Calculated density of states near the Fermi level, lattice parameter a and density of crystals of space group P-6m2 that contain tin

Below are the calculated density of states near the Fermi level, lattice parameter a and density of 14 crystals of space group P-6m2 that contain tin. All values were obtained with LDA in GPAW.

| crystal | DOS within 0.2 eV of the Fermi level (states/eV per atom) | a (Å) | density (g/cm³) |
|---|---|---|---|
| GeSn | 0.1 | 4.2595 | 5.75 |
| CaSnH4 | 0.1 | 3.7766 | 4.43 |
| NbSnS4 | 0.5 | 3.4093 | 4.90 |
| TaSnS4 | 0.5 | 3.3988 | 6.13 |
| ReSnS4 | 0.4 | 3.3771 | 6.35 |
| Zr4CdSnC2 | 0.5 | 3.2938 | 7.49 |
| Sc4CdSnC2 | 0.7 | 3.2691 | 5.24 |
| WSnSe2S2 | 0.3 | 3.2684 | 7.21 |
| Ti4CdSnC2 | 0.4 | 3.0777 | 6.57 |
| Au3Sn | 0.3 | 3.0065 | 15.91 |
| Ag3Sn | 0.3 | 3.0021 | 10.16 |
| Pd3Sn | 0.7 | 2.9963 | 11.28 |
| Cu2AgSn | 0.4 | 2.9946 | 9.39 |
| Cu3Sn | 0.4 | 2.9687 | 8.83 |

GeSn shows the largest lattice parameter a, 4.2595 Å, while Cu3Sn shows the smallest lattice parameter a, 2.9687 Å. As a rule, though with exceptions, the crystals with a higher density have a smaller lattice parameter a. The tendency does not hold for Au3Sn and Cu3Sn. Although Au3Sn has the higher density, 15.91 g/cm³ compared with 8.83 g/cm³, its lattice parameter a of 3.0065 Å is larger than the 2.9687 Å of Cu3Sn. GeSn and NbSnS4 form a further exception: GeSn has the higher density (5.75 g/cm³ against 4.90 g/cm³), yet its lattice parameter a is larger than that of NbSnS4 (4.2595 Å against 3.4093 Å). In the series Cu3Sn 2.9687 Å, Ag3Sn 3.0021 Å, Au3Sn 3.0065 Å, one element is replaced by the next one down its group, and the lattice parameter a rises at each step. LDA usually gives volumes slightly smaller than measured, and therefore densities slightly too high.